**Calculated mean nearest-neighbour distance, surface energy and ionisation energy of films that contain oxygen**

This table contains 13 films that contain oxygen. Their mean nearest-neighbour distance, surface energy and ionisation energy were computed in Quantum ESPRESSO 7.5 with PBE.

| crystal | crystal structure | film | mean nearest-neighbour distance (Å) | surface energy (J/m²) | ionisation energy (eV) |
|---|---|---|---|---|---|
| Hf2S3O(001) | P2_1 | 13.1 Å | 2.2480 | 0.67 | 5.375 |
| HfO2(100) | P4_2/nmc | 5.4 Å | 2.0741 | 1.72 | 4.762 |
| LuScO3(001) | C2/m | 17.6 Å | 2.1085 | 0.93 | 6.101 |
| MgZnCdO3(11-20) | P3m1 | 6.7 Å | 1.9635 | 0.80 | 5.558 |
| Ba2ZnMoO6(110) | Fm-3m | 11.6 Å | 2.1039 | 0.69 | 5.442 |
| HfTiO4(010) | Pc | 10.0 Å | 1.8945 | 1.29 | 7.224 |
| Ca4ZnO5(110) | I4/m | 10.6 Å | 2.2119 | 1.06 | 3.634 |
| LuTaO4(010) | C2/c | 10.9 Å | 1.9301 | 1.32 | 7.167 |
| TiO2(100) | I4_1/amd | 5.7 Å | 1.8684 | 0.63 | 6.896 |
| CaZrO3(100) | Pnma | 11.6 Å | 2.0906 | 1.13 | 6.120 |
| La2TeO2(101) | I4/mmm | 11.8 Å | 2.5338 | 0.73 | 2.749 |
| SiO2(110) | C222_1 | 13.1 Å | 1.5928 | 1.77 | 6.530 |
| Na2PtO2(010) | Immm | 9.3 Å | 2.1499 | 0.67 | 2.820 |

Where the ionisation energy is higher, the mean nearest-neighbour distance is mostly smaller. Against the trend, a higher ionisation energy is found for LuScO3(001) than for HfO2(100) (6.101 eV and 4.762 eV), whereas the mean nearest-neighbour distance of LuScO3(001) is larger: 2.1085 Å, compared with 2.0741 Å. The smallest mean nearest-neighbour distance was calculated for SiO2(110) and the largest for La2TeO2(101), with values of 1.5928 Å and 2.5338 Å respectively.